## Computed lattice parameter c, basal-plane product of resistivity and mean free path, Drude plasma energy and volume per atom in crystals of space group R-3m that contain ruthenium

Calculations with r2SCAN in the unnamed plane-wave code give the lattice parameter c, basal-plane product of resistivity and mean free path, Drude plasma energy and volume per atom of the 7 crystals of space group R-3m that contain ruthenium listed here.

| crystal | c (Å) | basal-plane product of resistivity and mean free path (×10⁻¹⁶ Ω m²) | Drude plasma energy (eV) | volume per atom (Å³) |
|---|---|---|---|---|
| PdRuO2 | 19.292 | 6.7 | 4.511 | 11.5 |
| NiRu | 12.484 | 4.6 | 7.710 | 12.2 |
| Ru | 19.296 | 4.6 | 7.683 | 13.5 |
| RhRu | 13.202 | 3.8 | 9.444 | 13.6 |
| IrRu | 13.218 | 3.9 | 10.045 | 13.9 |
| RuMo | 13.435 | 4.2 | 8.743 | 14.6 |
| AgRu | 14.217 | 4.7 | 7.295 | 15.2 |

Of the crystals in the table, IrRu has the highest Drude plasma energy at 10.045 eV, and PdRuO2 has the lowest, at 4.511 eV. On the whole, the crystals whose basal-plane product of resistivity and mean free path is larger are those whose Drude plasma energy is lower. IrRu and RhRu go against this tendency. The basal-plane product of resistivity and mean free path of IrRu is larger (3.9 ×10⁻¹⁶ Ω m² against 3.8 ×10⁻¹⁶ Ω m²), while its Drude plasma energy is higher: 10.045 eV against 9.444 eV.